Mean nearest-neighbour distance and band gap of crystals of space group P2_1/m that contain tin

Using SIESTA 5.4.2 with LDA, we computed the mean nearest-neighbour distance and band gap of 10 crystals of space group P2_1/m that contain tin. The results are listed in the table.

```json
[
  {"crystal": "Ni6MoSn", "mean nearest-neighbour distance (Å)": 2.46, "band gap (eV)": 0.00},
  {"crystal": "PtSnSe4", "mean nearest-neighbour distance (Å)": 2.58, "band gap (eV)": 0.00},
  {"crystal": "TiSnSe4", "mean nearest-neighbour distance (Å)": 2.59, "band gap (eV)": 0.00},
  {"crystal": "MoSnS4", "mean nearest-neighbour distance (Å)": 2.47, "band gap (eV)": 0.00},
  {"crystal": "WSnS4", "mean nearest-neighbour distance (Å)": 2.47, "band gap (eV)": 0.00},
  {"crystal": "SnPbO2", "mean nearest-neighbour distance (Å)": 2.22, "band gap (eV)": 0.32},
  {"crystal": "SnSeS", "mean nearest-neighbour distance (Å)": 2.63, "band gap (eV)": 0.35},
  {"crystal": "CdSnO2", "mean nearest-neighbour distance (Å)": 2.12, "band gap (eV)": 0.43},
  {"crystal": "MgSnO2", "mean nearest-neighbour distance (Å)": 2.03, "band gap (eV)": 1.66},
  {"crystal": "K4SiSnO6", "mean nearest-neighbour distance (Å)": 2.06, "band gap (eV)": 2.86}
]
```

When the crystals were compared, those with a larger band gap mostly had a smaller mean nearest-neighbour distance. SnSeS and Ni6MoSn went against this. With 0.35 eV, SnSeS had a larger band gap than Ni6MoSn, which had 0.00 eV. Even so, the mean nearest-neighbour distance of SnSeS, 2.63 Å, was larger than that of Ni6MoSn, 2.46 Å. Splitting the table into the 4 crystals that contain oxygen and the rest gave a mean band gap of 1.32 eV for the first group and 0.06 eV for the second.